The table below lists the surface energy and maximum atomic spin moment of 11 films with (100) faces, which I calculated with LDA in Quantum ESPRESSO 7.5.

```json
[
  {"crystal": "CrCoAs(100)", "crystal structure": "P4/nmm", "film": "3.5 Å", "surface energy (J/m²)": 1.997, "max. spin moment of an atom (μB)": 0.00},
  {"crystal": "Ni6Pt(100)", "crystal structure": "C2/m", "film": "5.0 Å", "surface energy (J/m²)": 2.993, "max. spin moment of an atom (μB)": 0.77},
  {"crystal": "Ni5Pd2(100)", "crystal structure": "C2/m", "film": "4.2 Å", "surface energy (J/m²)": 2.506, "max. spin moment of an atom (μB)": 0.80},
  {"crystal": "Ni2Pt(100)", "crystal structure": "I4/mmm", "film": "5.3 Å", "surface energy (J/m²)": 2.584, "max. spin moment of an atom (μB)": 0.84},
  {"crystal": "Cr3Fe2(100)", "crystal structure": "C2/m", "film": "17.1 Å", "surface energy (J/m²)": 3.619, "max. spin moment of an atom (μB)": 1.57},
  {"crystal": "Co3Pd4(100)", "crystal structure": "C2/m", "film": "10.5 Å", "surface energy (J/m²)": 2.207, "max. spin moment of an atom (μB)": 2.01},
  {"crystal": "CoNi2Pd3(100)", "crystal structure": "C2/m", "film": "6.4 Å", "surface energy (J/m²)": 1.895, "max. spin moment of an atom (μB)": 2.01},
  {"crystal": "TaMnGe4(100)", "crystal structure": "C2/m", "film": "4.1 Å", "surface energy (J/m²)": 1.361, "max. spin moment of an atom (μB)": 2.02},
  {"crystal": "FeCoNi(100)", "crystal structure": "C2/m", "film": "11.9 Å", "surface energy (J/m²)": 2.499, "max. spin moment of an atom (μB)": 2.03},
  {"crystal": "MnO2(100)", "crystal structure": "Pnma", "film": "18.1 Å", "surface energy (J/m²)": 1.353, "max. spin moment of an atom (μB)": 2.33},
  {"crystal": "MnGaSn(100)", "crystal structure": "P4/nmm", "film": "10.1 Å", "surface energy (J/m²)": 1.296, "max. spin moment of an atom (μB)": 2.43}
]
```

In general, a larger maximum atomic spin moment goes with a lower surface energy in this set, with some exceptions. Not every crystal fits. Compared with CrCoAs(100), Cr3Fe2(100) has a larger maximum atomic spin moment (1.57 μB versus 0.00 μB) but a higher surface energy (3.619 J/m² versus 1.997 J/m²).